### Values of bulk modulus, Poisson's ratio and Debye temperature across crystals that contain aluminium

We report the calculated bulk modulus, Poisson's ratio and Debye temperature of 17 crystals that contain aluminium. All values come from PET-MAD-S 1.6 runs in UPET. Not all of these crystals are known to be synthesisable, and calculations alone cannot settle the question. Some exist only on paper.

```
crystal          structure  bulk modulus (GPa)  Poisson's ratio  elastic Debye temperature (K)
ScAlN2              P4/mmm              216.00            0.165                        1017.61
AlB2P3               I-4m2              126.58            0.198                         799.47
Sr4Al3InSn4           P3m1               39.52            0.232                         247.81
AlGa3Bi3P             Pmm2               49.10            0.253                         229.27
Al5GaSbAs3P2            Cm               67.50            0.256                         380.33
Al3SbAs2             I-4m2               61.27            0.260                         339.05
ZnAl3Ga4                Cm               67.03            0.270                         347.67
AlGaInSb3               Cm               46.52            0.270                         234.64
Al3SbP2               P3m1               67.51            0.271                         395.47
Al2GaSb3             I-4m2               50.34            0.274                         258.78
Al5InSb4As2           P3m1               53.67            0.277                         277.27
Al3In2Sb2P3             Cm               60.64            0.280                         307.93
TaAlCN                P3m1              202.84            0.307                         487.78
Al4Cd2Se3S5             Cm               81.92            0.325                         338.92
YAlIn2N4                Cm              138.19            0.334                         410.79
YAlIn2N4             I-42m              141.36            0.339                         409.85
AlGaAu        half-Heusler               98.17            0.371                         224.87
```

Crystals with a higher bulk modulus tend to have a higher Debye temperature as well. AlGaAu departs from this trend: its bulk modulus of 98.17 GPa exceeds the 60.64 GPa of Al3In2Sb2P3, yet its Debye temperature of 224.87 K is lower than the 307.93 K of Al3In2Sb2P3. The 4 crystals that contain nitrogen have a mean bulk modulus of 174.60 GPa, the others one of 66.91 GPa. With 216.00 GPa, ScAlN2 shows the highest bulk modulus. Sr4Al3InSn4 shows the lowest, with 39.52 GPa.